VASP was used to calculate the band gap, density and lattice parameter a of 7 crystals with the spinel structure that contain sulfur with r2SCAN, and the results were entered in the table.

```
crystal,band gap (eV),density (g/cm³),a (Å)
ZnIn2S4,1.873,4.666,10.64
Ni2CuS4,0.000,4.755,9.52
Ga2CdS4,1.943,4.462,10.42
Al2CdS4,3.020,3.584,10.30
MgSc2S4,1.996,2.656,10.66
Ti2CuS4,0.000,3.844,9.98
CuRh2S4,0.000,5.604,9.80
```

Of the crystals listed, MgSc2S4 had the largest lattice parameter a, 10.66 Å, and Ni2CuS4 had the smallest lattice parameter a, 9.52 Å. Crystals with a larger lattice parameter a tended to have a larger band gap as well. Compared with Al2CdS4, ZnIn2S4 had a larger lattice parameter a, 10.64 Å against 10.30 Å, but a smaller band gap, 1.873 eV against 3.020 eV, contrary to the tendency. Divided into the 3 crystals that contain copper and the remaining ones, the table gave mean values of lattice parameter a of 9.77 Å and 10.51 Å.